# Table of gap between filled and empty levels and maximum atomic spin moment for point defects in crystals that contain silicon

The table below lists the gap between filled and empty levels and maximum atomic spin moment of 10 point defects in crystals that contain silicon, as calculated with PBE in GPAW 26.7.0. The crystal structures used here had previously been relaxed with PBEsol.

\begin{tabular}{lrrrr}
\hline
crystal & crystal structure & defect & gap between filled and empty levels (eV) & max. spin moment of an atom (μB) \\
\hline
Si3Ge3N8 & R3 & N vacancy (next to 2 Ge and 1 Si), cell of 27 atoms & 0.000 & 0.121 \\
SiO2 & Ima2 & 12.5\% N & 0.742 & 0.278 \\
Si3GeO8 & Cmmm & P-doped, cell of 24 atoms & 0.841 & 0.346 \\
FeSi & P2\_13 & Si-on-Fe antisite, cell of 32 atoms & 0.000 & 0.426 \\
Si5GeN8 & Pm & Si vacancy (site 5 of 5), cell of 27 atoms & 0.000 & 0.346 \\
SiGeO4 & C222\_1 & Al-doped, cell of 24 atoms & 0.055 & 0.101 \\
Ti3SiO8 & P-4m2 & As-doped, cell of 24 atoms & 0.303 & 0.293 \\
Si2GeN4 & P2\_1/m & Si vacancy (site 2 of 2), cell of 27 atoms & 0.000 & 0.349 \\
Si2GeO6 & C2 & 16.7\% N & 0.784 & 0.304 \\
Si3N4 & I-43d & Ga-doped, cell of 28 atoms & 0.000 & 0.037 \\
\hline
\end{tabular}

The maximum atomic spin moments and gaps between filled and empty levels in the table show no consistent connection. A mean gap between filled and empty levels of 0.545 eV is obtained for the 5 crystals that contain oxygen, compared with 0.000 eV for the others. For P-doped Si3GeO8 and the Si vacancy in Si2GeN4, the maximum atomic spin moments agree closely (0.346 μB and 0.349 μB), while the gap between filled and empty levels is 0.841 eV for the first and 0.000 eV for the second.